This table contains 14 crystals of space group I-4 with their Debye temperature, density, lattice parameter a and elastic constant C12, calculated with PBE in CP2K.

| crystal | elastic Debye temperature (K) | density (g/cm³) | a (Å) | C12 (GPa) |
|---|---|---|---|---|
| BPO4 | 695.0 | 2.7 | 4.409 | -34.01 |
| YNbGe2O8 | 517.4 | 5.7 | 4.921 | 152.51 |
| SiGeO4 | 375.7 | 2.9 | 5.000 | -13.76 |
| GaPO4 | 344.8 | 2.9 | 4.991 | -4.26 |
| AlAsO4 | 335.5 | 2.8 | 5.130 | -9.63 |
| SiGeS4 | 287.5 | 2.6 | 5.665 | -1.34 |
| ZnAl2Se4 | 280.4 | 4.1 | 5.631 | 26.34 |
| ZnGa2Se4 | 249.7 | 4.9 | 5.641 | 25.07 |
| InPS4 | 221.9 | 2.9 | 5.806 | 3.58 |
| AuPS4 | 201.2 | 4.1 | 6.458 | 1.56 |
| ZnIn2Se4 | 201.1 | 5.1 | 5.821 | 23.87 |
| GaInCdSe4 | 197.7 | 5.1 | 5.869 | 22.18 |
| ZnGaInTe4 | 180.4 | 5.4 | 6.123 | 23.95 |
| GaInHgTe4 | 150.2 | 5.9 | 6.440 | 15.10 |

Among the crystals listed, Debye temperature is highest for BPO4 and lowest for GaInHgTe4, with 695.0 K and 150.2 K respectively. The data show a general tendency for Debye temperature to fall as lattice parameter a rises. The tendency does not hold for AuPS4 compared with GaInCdSe4. Although AuPS4 has the larger lattice parameter a (6.458 Å, against 5.869 Å for GaInCdSe4), its Debye temperature of 201.2 K is higher than the 197.7 K of GaInCdSe4. The 5 crystals that contain oxygen have a mean Debye temperature of 453.7 K. For the others, the mean is 218.9 K.